**Calculated shear modulus, density and longitudinal speed of sound of crystals of space group P-6m2**

Calculations with PET-OMAD-S in UPET 0.3.1 provided the shear modulus, density and longitudinal speed of sound of 9 crystals of space group P-6m2, which are listed in the table below.

| crystal | shear modulus (GPa) | density (g/cm³) | longitudinal speed of sound (km/s) |
|---|---|---|---|
| BaAlGa | 22.19 | 4.488 | 3.788 |
| Al3Ni | 36.22 | 4.086 | 6.191 |
| ScTi7 | 38.35 | 4.546 | 5.731 |
| ZrTiSi2 | 65.73 | 4.636 | 6.738 |
| Nb2SiC | 100.41 | 6.909 | 6.912 |
| HfTi7S8 | 106.53 | 5.459 | 7.220 |
| TiAlMoC | 108.06 | 5.763 | 7.237 |
| CuRh3 | 114.65 | 11.820 | 5.833 |
| Zr3WN4 | 139.71 | 9.500 | 6.833 |

For most pairs of crystals, the one with the higher density also has the higher shear modulus. The trend does not hold for BaAlGa and Al3Ni. Although the density of BaAlGa is higher, at 4.488 g/cm³ compared with 4.086 g/cm³, its shear modulus is lower: 22.19 GPa against 36.22 GPa. A mean density of 4.779 g/cm³ is found for the 3 crystals that contain aluminium, compared with 7.145 g/cm³ for the rest.